The table lists the minimum direct gaps of 14 crystals that contain lead, calculated with PBEsol in GPAW 26.7.0. The geometries come from an earlier relaxation with PBE. The mean atomic mass requires no calculation beyond the formula.

```
crystal      structure  minimum direct gap (eV)  mean atomic mass (u)
Pb3TeSe2          C2/c                      0.4                151.19
Tl2SnPbI6       P4/mmm                      0.7                149.61
CdPb3Te3S         Pmm2                      0.9                143.61
Zn2Pb4Te5Se         Pm                      0.9                139.71
ZnHgPb6S8         P2/m                      0.9                110.35
Li2SnPbI6         P4/m                      1.1                110.12
CaAl4PbTe8        P422                      1.5                 98.29
MgPbSe2           P3m1                      1.6                 97.36
PbClF           P4/nmm                      3.3                 87.22
PbSnS3            Pnma                      1.0                 84.42
HfSnPb2O6          R3m                      2.9                 80.76
MgCdPb2O4           Pm                      2.0                 76.89
SrSn2PbO6       P4/mmm                      1.8                 62.82
Si3Pb2C5            Cm                      1.0                 55.87
```

The minimum direct gap ranges from 0.4 eV for Pb3TeSe2 to 3.3 eV for PbClF. A higher mean atomic mass generally goes with a smaller minimum direct gap. Compare PbClF with Si3Pb2C5: the mean atomic mass is 87.22 u and 55.87 u, so PbClF has the higher mean atomic mass. The minimum direct gap of PbClF (3.3 eV) is nevertheless larger than that of Si3Pb2C5 (1.0 eV). Likewise, CaAl4PbTe8 has a higher mean atomic mass than PbSnS3 (98.29 u vs. 84.42 u) and nevertheless a larger minimum direct gap (1.5 eV vs. 1.0 eV). The 3 crystals that contain oxygen have a mean minimum direct gap of 2.2 eV. The others have a mean of 1.2 eV.